### Table of crystals that contain lithium with their computed band gap, mean nearest-neighbour distance and effective electron mass

For 16 crystals that contain lithium we calculated the band gap, mean nearest-neighbour distance and effective electron mass with r2SCAN in the unnamed plane-wave code, and the table collects the results. It is worth remembering that some of these crystals exist only on paper, and calculations of this kind do not show which of them can be made.

| crystal | structure | band gap (eV) | mean nearest-neighbour distance (Å) | electron mass (mₑ) |
|---|---|---|---|---|
| Li2SiF6 | P321 | 9.581 | 1.751 | 0.66 |
| Li2GeF6 | P321 | 7.547 | 1.837 | 0.81 |
| Li6Si2SnF18 | P3 | 7.077 | 1.818 | 1.56 |
| Li6SiSn2F18 | P3 | 6.608 | 1.885 | 0.97 |
| Li2SnF6 | P321 | 6.444 | 1.961 | 0.77 |
| Li2PbF6 | P321 | 4.138 | 1.997 | 0.96 |
| NaLi3C2O6 | P-3m1 | 4.035 | 1.634 | 0.80 |
| Na3LiC2O6 | P-6m2 | 3.861 | 1.670 | 0.67 |
| NaLiCO3 | P6_3/mmc | 3.766 | 1.660 | 0.73 |
| Li3Al2GaO6 | Cm | 2.168 | 1.777 | 0.41 |
| Li3AlGa2O6 | Cm | 1.768 | 1.792 | 0.37 |
| Li9Sb2As | Immm | 1.168 | 2.694 | 0.37 |
| LiNbS3 | R3c | 1.078 | 2.349 | 0.73 |
| LiScRhSb | F-43m | 1.000 | 2.774 | 0.48 |
| LiYRhSb | F-43m | 0.864 | 2.867 | 0.37 |
| LiLuRhSb | F-43m | 0.774 | 2.828 | 0.32 |

- If you sort by effective electron mass, the band gap tends to climb along with it. It is a tendency, not a strict rule.
- Not every pair fits. For Li2PbF6 the effective electron mass is 0.96 mₑ and for Li2SiF6 it is 0.66 mₑ, so Li2PbF6 is ahead there. Its band gap, however, is smaller: 4.138 eV for Li2PbF6, 9.581 eV for Li2SiF6.
- If we split the table, the 3 crystals that contain tin average 1.10 mₑ in effective electron mass, and the others average 0.59 mₑ.